## Crystals that contain selenium, density and elastic constant C13

We calculated density and elastic constant C13 for 14 crystals that contain selenium with MACE-MPA-0, running MACE. The values follow.

```
crystal       structure  density (g/cm³)  C13 (GPa)
VMoSe2            P-3m1              7.7        104
ZnNiSe2            R-3m              6.7         65
In2CuAsSe2        I-4m2              5.4         43
In2CuBiSe2        I-4m2              6.2         39
Be2Cd4Se3S3        P3m1              4.7         38
Cd3Hg3SeS5         P3m1              6.0         33
MgZnCd2Se2S2       P3m1              4.3         31
Cd5Te4Se          I-4m2              5.4         30
Mg5PbSe6           P3m1              3.8         29
Zn2TeSe             R3m              5.2         27
Hg4Te2SeS           R3m              7.3         23
Li2HgSiSe4        I-42m              4.7         22
RbMg2AsSe         I-4m2              2.9         18
Na6GeSe           P-6m2              2.2          4
```

Crystals with a higher elastic constant C13 mostly have a higher density as well. Be2Cd4Se3S3 and Hg4Te2SeS go against this tendency. The elastic constant C13 of Be2Cd4Se3S3 is 38 GPa and that of Hg4Te2SeS is 23 GPa, but the density of Be2Cd4Se3S3, 4.7 g/cm³, is lower than that of Hg4Te2SeS, 7.3 g/cm³. Averaged over the 3 crystals that contain magnesium, the density is 3.7 g/cm³, against 5.6 g/cm³ for the rest.